**Young's modulus and mean nearest-neighbour distance of crystals of space group R-3m**

This table covers 19 crystals of space group R-3m. Listed are Young's modulus and mean nearest-neighbour distance, calculated at the LDA level with SIESTA.

```
crystal	Young's modulus (GPa)	mean nearest-neighbour distance (Å)
SiC	392.0	1.747
C	278.5	1.429
Sc2CN	267.6	2.241
Mg2ZnCdO4	242.8	2.128
In2CN	207.0	2.345
CuPdO2	148.4	1.932
SnC	140.0	1.876
PbSnS2	92.6	2.887
AlAg	90.6	2.746
MgPbSe2	86.2	2.828
CaPbSe2	83.2	2.952
Sn2TeSe	82.4	3.021
SnPbTe2	78.7	3.155
SrPbSe2	75.3	3.059
In2S3	67.1	2.570
Bi4Te3Se3	67.0	3.001
Bi2Te2Se	62.8	3.054
Bi2Te2S	60.8	3.001
YZn	53.1	2.951
```

In most pairs of crystals, the one with the larger mean nearest-neighbour distance has the lower Young's modulus. SnPbTe2 and YZn do not fit this pattern. Mean nearest-neighbour distance is larger for SnPbTe2 (3.155 Å against 2.951 Å), while its Young's modulus is higher (78.7 GPa against 53.1 GPa). CaPbSe2 and In2S3 also break the tendency. CaPbSe2 has the larger mean nearest-neighbour distance of the two, 2.952 Å against 2.570 Å, but its Young's modulus of 83.2 GPa is higher than the 67.1 GPa of In2S3. The 5 entries that contain carbon have an average Young's modulus of 257.0 GPa, compared with 92.2 GPa for all other entries. Of all entries, SiC shows the highest Young's modulus and YZn the lowest: 392.0 GPa against 53.1 GPa. Replacing one element by the next heavier one in its group lowers Young's modulus each time: MgPbSe2 86.2 GPa, CaPbSe2 83.2 GPa, SrPbSe2 75.3 GPa.